All values of change in volume per atom, distance to the site's neighbours and maximum gap near the Fermi level in this table come from PBE+D3(BJ) calculations performed with GPAW on 16 point defects in crystals that contain sulfur.

| crystal | crystal structure | defect | change in volume (%) | mean distance to neighbours (Å) | max. gap near the Fermi level (eV) |
|---|---|---|---|---|---|
| MoSeS | P-3m1 | Re-doped, −3% biaxial strain in the (0001) plane, cell of 24 atoms | -0.4 | 2.4472 | 0.472 |
| SnSeS | P3m1 | 16.7% P, +0.75% biaxial strain in the (0001) plane | -5.3 | 2.5916 | 0.252 |
| Al4Se3S | P3m1 | 25% Sn | 0.9 | 2.6604 | 0.745 |
| Mo3SeS5 | Cm | 10% Cl | 0.2 | 2.5044 | 0.642 |
| HfSeS | P3m1 | Te-doped, cell of 36 atoms | 0.9 | 2.8628 | 0.204 |
| BiSBr | Pnma | 25% Te | 0.6 | 3.1593 | 0.827 |
| Ga3InSe3S | P3m1 | 16.7% Hg | 0.0 | 2.6702 | 0.204 |
| Ga4TeSe2S | P3m1 | Zn-doped, cell of 32 atoms | -1.5 | 2.4459 | 0.266 |
| W3MoSe4S4 | P-6m2 | 8.33% P | -0.7 | 2.4114 | 0.224 |
| SnS2 | CdI2 type | Hf-doped, cell of 27 atoms | 0.2 | 2.5683 | 0.944 |
| WS2 | R3m | 8.33% V | -1.1 | 2.3558 | 0.822 |
| GaS | P6_3/mmc | Zn-doped, +0.8% biaxial strain in the (0001) plane, cell of 32 atoms | -1.7 | 2.3493 | 1.218 |
| HfS2 | CdI2 type | 5.56% N, +3% biaxial strain in the (0001) plane | -1.9 | 2.0646 | 1.096 |
| WSeS | P6_3mc | Cl-doped, cell of 24 atoms | -0.7 | 2.5079 | 0.405 |
| Sn2SeS3 | P3m1 | Br-doped, +1% biaxial strain in the (0001) plane, cell of 24 atoms | 1.3 | 2.8795 | 0.541 |
| Ga3InS4 | P3m1 | Si-doped, cell of 32 atoms | -0.6 | 2.2755 | 1.026 |

At the upper end of the range of change in volume per atom lies Br-doped Sn2SeS3 with 1.3 %, and at the lower end SnSeS with 16.7% P with -5.3 %. Moving to entries with a larger change in volume per atom, one usually finds that the distance to the site's neighbours is larger as well. One deviation concerns Si-doped Ga3InS4 and SnSeS with 16.7% P, where the change in volume per atom is larger for Si-doped Ga3InS4 (-0.6 %, compared with -5.3 % for SnSeS with 16.7% P) but the distance to the site's neighbours of Si-doped Ga3InS4 (2.2755 Å) is smaller than that of SnSeS with 16.7% P (2.5916 Å).